### Ionisation energy, electron affinity and minimum direct gap for a set of sheets that contain sulfur

Listed below are the ionisation energy, electron affinity and minimum direct gap of 11 sheets that contain sulfur. None of the values is taken from experiment: each was calculated with SCAN, with VASP 6.6.1 used for the runs. Prior to these calculations, each crystal structure was relaxed with PBE+D3(BJ).

```
crystal              form  ionisation energy (eV)  electron affinity (eV)  minimum direct gap (eV)
ZrS2             3 layers                   6.701                     5.4                     1.96
SnS2             2 layers                   7.038                     5.3                     1.96
ZrHf2S6          2 layers                   6.669                     5.3                     1.51
HfS2             4 layers                   6.604                     5.3                     2.17
PtS2             4 layers                   5.487                     4.9                     1.24
WS3              2 layers                   6.054                     4.8                     1.22
Bi2Sb2Te3S3      2 layers                   5.321                     4.8                     0.53
Sb2S3        single layer                   6.296                     4.8                     1.52
Sb6Te8S          2 layers                   4.849                     4.4                     0.50
MoS2             2 layers                   5.643                     4.3                     1.85
WMoS4        single layer                   6.022                     4.1                     1.89
```

The highest ionisation energy in the table is found for SnS2, at 7.038 eV, and the lowest ionisation energy for Sb6Te8S, at 4.849 eV. If the crystals are compared pairwise, the one with the larger minimum direct gap mostly also has the higher ionisation energy.

If WMoS4 is compared with ZrHf2S6, the tendency is seen to be reversed. The minimum direct gap of WMoS4 (1.89 eV) is larger than that of ZrHf2S6 (1.51 eV), whereas its ionisation energy (6.022 eV) is lower than that of ZrHf2S6 (6.669 eV). Likewise, the tendency is not followed by MoS2 and WS3. For MoS2, a minimum direct gap of 1.85 eV is found, against 1.22 eV for WS3, while the ionisation energy of MoS2 (5.643 eV) is lower than that of WS3 (6.054 eV). For the 3 crystals that contain antimony, the ionisation energy averages 5.489 eV. The remaining crystals average 6.277 eV.